Computed minimum optical phonon frequency, refractive index and density across crystals of space group Cmmm

I run PBEsol calculations in Quantum ESPRESSO 7.5 for 10 crystals of space group Cmmm, and the table shows the resulting minimum optical phonon frequency, refractive index and density.

```
crystal,min. optical phonon at Γ (cm⁻¹),long-wavelength refractive index,density (g/cm³)
BiSbO4,64,2.548,7.620
HfGe3O8,80,2.146,7.099
Mg3CdF8,66,1.481,3.880
ZnCdF4,38,1.624,5.242
SnSiO4,135,2.031,5.871
ZrSiGe2O8,-67,2.131,5.545
HfSn3O8,95,2.147,7.462
ZrHf2TiO8,80,2.332,7.209
ZrGe3O8,49,2.181,5.883
Si3GeO8,201,1.914,4.784
```

The refractive index is highest for BiSbO4, at 2.548, and lowest for Mg3CdF8, at 1.481. As a rule, though not a strict one, a crystal with a higher density also has a higher refractive index. Against this tendency, HfGe3O8 has a higher density than ZrGe3O8 (7.099 g/cm³ against 5.883 g/cm³) and yet a lower refractive index (2.146 against 2.181). In this table, a negative frequency stands for an imaginary one. Wherever a negative value shows up, the structure is not stable in this form.